Calculations with PET-OMAD-S, carried out in UPET 0.3.1, provide the surface energy and mean nearest-neighbour distance of the 10 films with (10-10) faces that contain nitrogen listed below.

| crystal | crystal structure | film | surface energy (J/m²) | mean nearest-neighbour distance (Å) |
|---|---|---|---|---|
| BN(10-10) | wurtzite | 11.0 Å | 2.3 | 1.51 |
| Hf2CN(10-10) | P-3m1 | 10.9 Å | 2.3 | 2.24 |
| Zr2NbC2N(10-10) | P-3m1 | 11.2 Å | 3.5 | 2.17 |
| Zr2AlN(10-10) | P6_3/mmc | 8.4 Å | 2.1 | 2.34 |
| NbN(10-10) | NiAs type | 7.7 Å | 1.9 | 2.14 |
| GaN(10-10) | wurtzite | 11.0 Å | 1.7 | 1.89 |
| TaNb3V2N6(10-10) | P-62m | 4.3 Å | 2.8 | 2.00 |
| TaMo3N4(10-10) | P-3m1 | 9.9 Å | 1.9 | 2.12 |
| Al5GaN6(10-10) | P31m | 4.7 Å | 2.4 | 1.83 |
| ZrTiN2(10-10) | R-3m | 4.5 Å | 3.0 | 1.99 |

The mean nearest-neighbour distance and the surface energy of these crystals do not appear to be related in any clear way. The surface energy ranges from 1.7 J/m² for GaN(10-10) to 3.5 J/m² for Zr2NbC2N(10-10). A close match in mean nearest-neighbour distance does not imply a close match in surface energy. The mean nearest-neighbour distance of Zr2NbC2N(10-10) is 2.17 Å and that of NbN(10-10) is 2.14 Å, while the corresponding surface energies are 3.5 J/m² and 1.9 J/m². A mean surface energy of 2.9 J/m² is obtained for the 3 crystals that contain zirconium, against 2.2 J/m² for all others.